For 8 crystals of space group P3m1 we collect here the effective hole mass, effective electron mass and band gap, obtained from calculations with AM05 in Quantum ESPRESSO. The geometries used here come from an earlier relaxation with PBEsol.

```
crystal	hole mass (mₑ)	electron mass (mₑ)	band gap (eV)
Zn4TeS3	0.27	0.1	0.305
Ga2InN3	0.22	0.1	0.471
NaLi5As2	0.44	0.3	0.782
CaZnCdSe3	0.50	0.1	0.963
ZnBeCdSe3	0.31	0.1	1.111
Mg4TeS3	0.47	0.3	1.448
Sc2InN3	0.66	0.3	1.709
LaY3O6	1.10	0.9	4.053
```

In this set, no crystal exceeds LaY3O6 in band gap (4.053 eV), and none falls below Zn4TeS3 (0.305 eV). The effective hole mass and the band gap broadly go together: where the effective hole mass is larger, the band gap is usually larger as well. The tendency breaks down for Zn4TeS3 and Ga2InN3: Zn4TeS3 has the larger effective hole mass of the two (0.27 mₑ against 0.22 mₑ), yet its band gap (0.305 eV) is smaller than that of Ga2InN3 (0.471 eV). Newcomers should be aware that AM05 usually gives band gaps that are smaller than measured values.